Each of the 11 point defects in crystals that contain sulfur below appears with its maximum shift of a host atom, outward shift of the neighbours and defect formation energy, computed with LDA in VASP 6.6.1.

| crystal | crystal structure | defect | max. shift of a host atom (Å) | mean outward shift of neighbours (Å) | defect formation energy (eV) |
|---|---|---|---|---|---|
| Zn2Cd2SeS3 | Pmm2 | S vacancy (next to 2 Cd and 2 Zn), cell of 31 atoms | 0.641 | -0.219 | 3.186 |
| AlInS3 | P6_3/mmc | In vacancy, cell of 29 atoms | 0.214 | -0.025 | 5.007 |
| MnCr2S4 | spinel | Cr-on-Mn antisite, cell of 28 atoms | 0.032 | -0.007 | 0.090 |
| PdPtSe2S2 | P2_1/c | Pt-on-Pd antisite, cell of 24 atoms | 0.020 | 0.000 | 0.059 |
| PbS | rock salt | Pb vacancy, cell of 31 atoms | 0.072 | 0.045 | 1.086 |
| MnS | rock salt | Mn vacancy, cell of 31 atoms | 0.056 | 0.056 | -1.745 |
| PdS2 | Pbca | Pd vacancy, cell of 23 atoms | 0.224 | 0.066 | 0.201 |
| Sb4Te3S3 | C2/m | S-on-Sb antisite (site 2 of 2), cell of 30 atoms | 0.448 | 0.078 | 1.192 |
| ZnCdSeS | P3m1 | Se-on-S antisite, −1.5% biaxial strain in the (0001) plane, cell of 36 atoms | 0.089 | 0.088 | 0.326 |
| BiSb3Te4S2 | Cm | Te-on-Sb antisite (site 2 of 3), cell of 30 atoms | 0.369 | 0.113 | 0.814 |
| Zn5CdTe3S3 | P3m1 | Te-on-S antisite (site 3 of 3), cell of 36 atoms | 0.229 | 0.215 | 0.763 |

There is a tendency for the defect formation energy to be higher where the maximum shift of a host atom is larger. For the Pd vacancy in PdS2 and the Pb vacancy in PbS, the tendency is reversed. Although the Pd vacancy in PdS2 has the larger maximum shift of a host atom (0.224 Å against 0.072 Å), its defect formation energy of 0.201 eV is lower than that of the Pb vacancy in PbS, 1.086 eV. An exception of the same kind is the Te-on-Sb antisite in BiSb3Te4S2 compared with the In vacancy in AlInS3. Here the Te-on-Sb antisite in BiSb3Te4S2 has the larger maximum shift of a host atom (0.369 Å against 0.214 Å for the In vacancy in AlInS3), and its defect formation energy is nevertheless lower (0.814 eV against 5.007 eV). Among these crystals, the highest defect formation energy belongs to the In vacancy in AlInS3, at 5.007 eV, and the lowest to the Mn vacancy in MnS, at -1.745 eV.

Defect energies refer to neutral defects, with atoms exchanged with the pure elements.